**A table of substitution energy and change in volume per atom for point defects in crystals that contain aluminium**

The table below collects the substitution energy and change in volume per atom of 19 point defects in crystals that contain aluminium, all of them calculated with PBEsol in VASP.

| crystal | crystal structure | defect | substitution energy (eV) | change in volume (%) |
|---|---|---|---|---|
| AlGa2As2P | I-4m2 | Si-doped, cell of 30 atoms | 1.65 | -0.32 |
| Al3SbAs2 | P3m1 | Ge-doped, cell of 24 atoms | 0.46 | -2.16 |
| Al4Ni3Rh | P4/mmm | Cu-doped, cell of 32 atoms | 0.87 | 0.56 |
| AlInP2 | R3m | Ge-doped, cell of 28 atoms | 1.88 | 0.86 |
| ScTa2AlO8 | Imm2 | Nb-doped, cell of 36 atoms | 0.59 | -0.07 |
| TiAl6Mo | P4/mmm | Zr-doped, −1.2% biaxial strain in the (001) plane, cell of 32 atoms | 0.02 | 0.79 |
| Sc2Al3InN6 | P31m | O-doped, cell of 36 atoms | -1.33 | 0.51 |
| Al3Pd4Ge | R3 | Ga-doped, cell of 32 atoms | -0.79 | -0.27 |
| Al3Cu2 | I4/mmm | Si-doped, cell of 25 atoms | 0.27 | -0.47 |
| MgAl2 | I4_1/amd | Zn-doped, +1.5% biaxial strain in the (001) plane, cell of 24 atoms | -0.04 | -0.49 |
| Sc3AlN4 | Pmmm | S-doped, +0.75% biaxial strain in the (100) plane, cell of 32 atoms | 1.72 | 1.84 |
| AlPt3 | P4/mbm | Pd-doped, cell of 32 atoms | 0.07 | -0.10 |
| Al4SbAs3 | Pmm2 | Te-doped, cell of 32 atoms | 0.31 | -0.35 |
| MnAlFe2 | Heusler | W-doped, cell of 32 atoms | -0.35 | 1.55 |
| Al3Ni | Pmmm | Ga-doped, cell of 32 atoms | 0.01 | -0.02 |
| ScAl2 | cubic Laves | Y-doped, cell of 24 atoms | -0.10 | 1.49 |
| LaAlSi | I4_1md | Pb-doped, cell of 30 atoms | 1.10 | 2.08 |
| Al3Ga4BAs4N4 | P3m1 | Sb-doped, cell of 32 atoms | 1.75 | 1.81 |
| AlGa5N6 | Cm | O-doped, cell of 36 atoms | -0.59 | 1.22 |

The highest substitution energy in the table belongs to Ge-doped AlInP2 and the lowest to O-doped Sc2Al3InN6, the two values being 1.88 eV and -1.33 eV. The change in volume per atom and the substitution energy of these crystals do not appear to be related in any clear way. The defect energies assume neutral defects and atoms exchanged with the pure elements.